**Calculated formation energy, mean nearest-neighbour distance and density for crystals that contain indium**

For 12 crystals that contain indium we calculated formation energy, mean nearest-neighbour distance and density with LDA, using CP2K, and collected the results in the table. The column for mean atomic mass is taken from the formula, not from the calculations.

| crystal | formation energy (eV/atom) | mean nearest-neighbour distance (Å) | density (g/cm³) | mean atomic mass (u) |
|---|---|---|---|---|
| ScAl2InS6 (Cm) | −1.28 | 2.342 | 3.4 | 41 |
| Ga2In4As5P (Cm) | −0.24 | 2.474 | 5.5 | 84 |
| Zr3Ti3In2C2 (P4mm) | −0.59 | 2.309 | 6.8 | 67 |
| AlInAs2 (P3m1) | −0.32 | 2.484 | 4.9 | 73 |
| GaInO3 (R3c) | −1.95 | 1.970 | 7.1 | 47 |
| InAgSe2 (P-4m2) | −0.35 | 2.580 | 5.9 | 95 |
| AlIn3Bi2Sb2 (Cm) | −0.06 | 2.746 | 6.4 | 129 |
| Al2GaInSb4 (Pm) | −0.14 | 2.651 | 5.1 | 91 |
| In4BSb4As (R-3m) | 0.24 | 2.790 | 7.3 | 103 |
| InAg3O2 (Cmce) | −0.23 | 2.084 | 7.4 | 78 |
| GaIn2Sb2As (Pmn2_1) | −0.15 | 2.592 | 5.8 | 103 |
| AlInS3 (R32) | −0.95 | 2.431 | 4.1 | 48 |

The highest formation energy in the table belongs to In4BSb4As, at 0.24 eV/atom. At the other end is GaInO3, with −1.95 eV/atom. In most pairs, the crystal with the higher mean atomic mass also has the higher formation energy. Compare InAgSe2 with InAg3O2. With 95 u, InAgSe2 has a higher mean atomic mass than InAg3O2 (78 u), and still its formation energy of −0.35 eV/atom is lower than that of InAg3O2, which is −0.23 eV/atom.

With LDA, volumes tend to come out slightly too small, which makes the densities slightly too high.